# Results for crystals that contain sulfur: density and formation energy

The table below lists density and formation energy for 11 crystals that contain sulfur. All values were calculated at the LDA level with the unnamed plane-wave code.

```
crystal     structure  density (g/cm³)  formation energy (eV/atom)
Pt2TeSe2S        P3m1             9.74                     -0.0230
Ru2AsS           Pmm2             8.78                     -0.0957
Ru2PS            Pmm2             7.92                     -0.2675
CdNiS2          Fd-3m             6.35                     -0.4159
CdPbSeS         I-4m2             7.66                     -0.4864
In4S3            Pnnm             5.53                     -0.5045
Sn2Pb2SeS3       Fmm2             6.91                     -0.5443
TaMo2SnS8       P-6m2             5.68                     -0.8381
Zn5CdS6          P3m1             4.51                     -0.8473
Hf2Se3S          P3m1             7.66                     -1.4142
Ba4SeS7            P1             4.25                     -1.5832
```

In this table the formation energy is highest for Pt2TeSe2S and lowest for Ba4SeS7, with values of -0.0230 eV/atom and -1.5832 eV/atom. A higher formation energy mostly goes with a higher density in this set. In4S3 and Hf2Se3S do not follow this tendency. In4S3 has the higher formation energy (-0.5045 eV/atom against -1.4142 eV/atom), but its density (5.53 g/cm³) is lower than that of Hf2Se3S (7.66 g/cm³). LDA generally underestimates volumes slightly, which makes the densities slightly too high.